Each of the 9 films that contain nitrogen in the table was calculated with r2SCAN using VASP, and the columns give their electron affinity, surface energy, ionisation energy and band gap.

| crystal | crystal structure | film | electron affinity (eV) | surface energy (J/m²) | ionisation energy (eV) | band gap (eV) |
|---|---|---|---|---|---|---|
| MgCd2C3N6(010) | C2/m | 10.3 Å | 2.473 | 0.6 | 5.125 | 2.652 |
| Ga2PN(11-20) | P3m1 | 3.5 Å | 3.073 | 0.4 | 5.693 | 2.621 |
| KH2N(100) | P4_2/ncm | 5.0 Å | 1.030 | 0.1 | 3.595 | 2.566 |
| YSc2In3N6(100) | C2/m | 7.0 Å | 2.794 | 1.2 | 4.344 | 1.550 |
| LuScAlN3(010) | Imm2 | 4.5 Å | 1.984 | 1.0 | 3.452 | 1.467 |
| Sc5GaN6(010) | C2/m | 9.4 Å | 2.356 | 2.7 | 3.673 | 1.317 |
| Li4HN(001) | I4_1/a | 7.4 Å | 1.250 | 0.9 | 2.435 | 1.185 |
| Sc3AlN4(11-20) | R-3m | 4.6 Å | 3.191 | 3.2 | 3.473 | 0.282 |
| Y2GaInN4(11-20) | R-3m | 5.0 Å | 3.204 | 2.0 | 3.461 | 0.258 |

Of the crystals listed, Ga2PN(11-20) has the highest ionisation energy, 5.693 eV, and Li4HN(001) the lowest, 2.435 eV. There is a general tendency in the table for the band gap to be larger when the ionisation energy is higher. The trend does not hold for Sc3AlN4(11-20) and LuScAlN3(010). With 3.473 eV, Sc3AlN4(11-20) has the higher ionisation energy (against 3.452 eV for LuScAlN3(010)), but its band gap is smaller: 0.282 eV against 1.467 eV. A further exception is found for Y2GaInN4(11-20) and Li4HN(001). The ionisation energy of Y2GaInN4(11-20) is higher (3.461 eV against 2.435 eV), yet its band gap is smaller (0.258 eV against 1.185 eV). With 3.452 eV and 3.461 eV, LuScAlN3(010) and Y2GaInN4(11-20) are close in ionisation energy, yet their band gap is 1.467 eV and 0.258 eV respectively.